The table below collects the minimum optical phonon frequency, mean nearest-neighbour distance and maximum zone-centre phonon frequency without LO shift of 11 crystals of space group P-43m, all of which were calculated at the PET-OMat-S+D3(BJ) level with UPET.

```
crystal   min. optical phonon at Γ (cm⁻¹)  mean nearest-neighbour distance (Å)  max. phonon at Γ, no LO shift (cm⁻¹)
Mg3BeTe4                            52.33                                2.581                                   421
Al4Sb3P                             62.74                                2.509                                   371
In4SbP3                             52.29                                2.604                                   297
In4As3P                             48.26                                2.601                                   294
Mg3PbSe4                            48.92                                2.628                                   280
Mg3ZnTe4                            45.69                                2.704                                   279
Mg3HgTe4                            21.77                                2.783                                   269
Ga3InSb4                            37.06                                2.686                                   211
Zn4TeSe3                            59.38                                2.485                                   207
Cd4Te3Se                            27.82                                2.733                                   167
Hg4Te3Se                            10.37                                2.756                                   148
```

At one end of the range of mean nearest-neighbour distances stands Mg3HgTe4 with 2.783 Å, at the other Zn4TeSe3 with 2.485 Å. On the whole, the minimum optical phonon frequency and the mean nearest-neighbour distance move in opposite directions: where the minimum optical phonon frequency is higher, the mean nearest-neighbour distance is usually smaller. One departure from the trend concerns Al4Sb3P and Zn4TeSe3. Although the minimum optical phonon frequency of Al4Sb3P is higher, at 62.74 cm⁻¹ compared with 59.38 cm⁻¹, its mean nearest-neighbour distance is larger, 2.509 Å against 2.485 Å.